### Fermi velocity, density of states near the Fermi level and lattice parameter a of crystals with the hcp structure

For 16 crystals with the hcp structure, Fermi velocity, density of states near the Fermi level and lattice parameter a were calculated with LDA using SIESTA 5.4.2. The results are tabulated below.

```json
[
  {"crystal": "Y", "mean Fermi velocity (×10⁵ m/s)": 2.60, "DOS within 0.2 eV of the Fermi level (states/eV per atom)": 1.90, "a (Å)": 3.5311},
  {"crystal": "Tl", "mean Fermi velocity (×10⁵ m/s)": 12.02, "DOS within 0.2 eV of the Fermi level (states/eV per atom)": 0.39, "a (Å)": 3.4660},
  {"crystal": "Bi", "mean Fermi velocity (×10⁵ m/s)": 11.85, "DOS within 0.2 eV of the Fermi level (states/eV per atom)": 0.60, "a (Å)": 3.4375},
  {"crystal": "Pb", "mean Fermi velocity (×10⁵ m/s)": 10.62, "DOS within 0.2 eV of the Fermi level (states/eV per atom)": 0.54, "a (Å)": 3.4197},
  {"crystal": "Zr", "mean Fermi velocity (×10⁵ m/s)": 3.50, "DOS within 0.2 eV of the Fermi level (states/eV per atom)": 1.03, "a (Å)": 3.1551},
  {"crystal": "Cd", "mean Fermi velocity (×10⁵ m/s)": 12.96, "DOS within 0.2 eV of the Fermi level (states/eV per atom)": 0.23, "a (Å)": 2.9544},
  {"crystal": "Au", "mean Fermi velocity (×10⁵ m/s)": 13.40, "DOS within 0.2 eV of the Fermi level (states/eV per atom)": 0.28, "a (Å)": 2.8493},
  {"crystal": "Ag", "mean Fermi velocity (×10⁵ m/s)": 13.68, "DOS within 0.2 eV of the Fermi level (states/eV per atom)": 0.27, "a (Å)": 2.8136},
  {"crystal": "Al", "mean Fermi velocity (×10⁵ m/s)": 15.00, "DOS within 0.2 eV of the Fermi level (states/eV per atom)": 0.40, "a (Å)": 2.8111},
  {"crystal": "Re", "mean Fermi velocity (×10⁵ m/s)": 5.76, "DOS within 0.2 eV of the Fermi level (states/eV per atom)": 0.83, "a (Å)": 2.7345},
  {"crystal": "Mo", "mean Fermi velocity (×10⁵ m/s)": 5.27, "DOS within 0.2 eV of the Fermi level (states/eV per atom)": 1.28, "a (Å)": 2.7247},
  {"crystal": "Os", "mean Fermi velocity (×10⁵ m/s)": 8.08, "DOS within 0.2 eV of the Fermi level (states/eV per atom)": 0.57, "a (Å)": 2.7174},
  {"crystal": "Pd", "mean Fermi velocity (×10⁵ m/s)": 2.52, "DOS within 0.2 eV of the Fermi level (states/eV per atom)": 2.33, "a (Å)": 2.7024},
  {"crystal": "V", "mean Fermi velocity (×10⁵ m/s)": 3.47, "DOS within 0.2 eV of the Fermi level (states/eV per atom)": 1.63, "a (Å)": 2.5493},
  {"crystal": "Cu", "mean Fermi velocity (×10⁵ m/s)": 10.13, "DOS within 0.2 eV of the Fermi level (states/eV per atom)": 0.30, "a (Å)": 2.4825},
  {"crystal": "Fe", "mean Fermi velocity (×10⁵ m/s)": 3.94, "DOS within 0.2 eV of the Fermi level (states/eV per atom)": 1.13, "a (Å)": 2.4101}
]
```

- Of the crystals listed, Pd has the highest density of states near the Fermi level (2.33 states/eV per atom) and Cd the lowest density of states near the Fermi level (0.23 states/eV per atom).
- In most cases, the Fermi velocity decreases as the density of states near the Fermi level increases.
- One exception is Al compared with Cd: its density of states near the Fermi level is higher (0.40 states/eV per atom against 0.23 states/eV per atom), but its Fermi velocity is higher (15.00 ×10⁵ m/s against 12.96 ×10⁵ m/s).